Using PBE within VASP, we calculated the mean nearest-neighbour distance, density and formation energy of 8 crystals that contain aluminium. The results are collected in the table. The mean atomic mass listed in the table is derived from the composition rather than from the calculations.

| crystal | structure | mean atomic mass (u) | mean nearest-neighbour distance (Å) | density (g/cm³) | formation energy (eV/atom) |
|---|---|---|---|---|---|
| K2NaAlP2 | Ibam | 31.69 | 2.7995 | 2.0 | −0.5659 |
| SrCaAl4Si4 | P2/m | 34.80 | 2.6336 | 2.6 | −0.2972 |
| Al2Sn | antifluorite | 57.56 | 2.9014 | 3.8 | 0.3117 |
| Sc3Al2Ga2InO12 | R3 | 31.75 | 1.9598 | 4.9 | −2.6841 |
| Al7Co4Pt | Pmmm | 51.64 | 2.4309 | 5.7 | −0.4127 |
| AlBiO3 | R-3 | 56.79 | 1.9547 | 5.9 | −2.0904 |
| LuAlBi2O6 | P4/mmm | 71.59 | 2.1069 | 9.1 | −1.9336 |
| Zn3AlInPt3 | Amm2 | 115.40 | 2.6150 | 12.1 | −0.4389 |

With some exceptions, the crystals with a higher formation energy also show a larger mean nearest-neighbour distance. A counterexample is given by Al7Co4Pt and K2NaAlP2. With a formation energy of −0.4127 eV/atom, Al7Co4Pt exceeds K2NaAlP2 (−0.5659 eV/atom) in this respect, but its mean nearest-neighbour distance, 2.4309 Å, is smaller than the 2.7995 Å found for K2NaAlP2.

Averaged over the 3 crystals that contain oxygen, the formation energy is −2.2360 eV/atom. The other crystals average −0.2806 eV/atom. Among the crystals considered, Al2Sn has the highest formation energy (0.3117 eV/atom), while Sc3Al2Ga2InO12 has the lowest (−2.6841 eV/atom).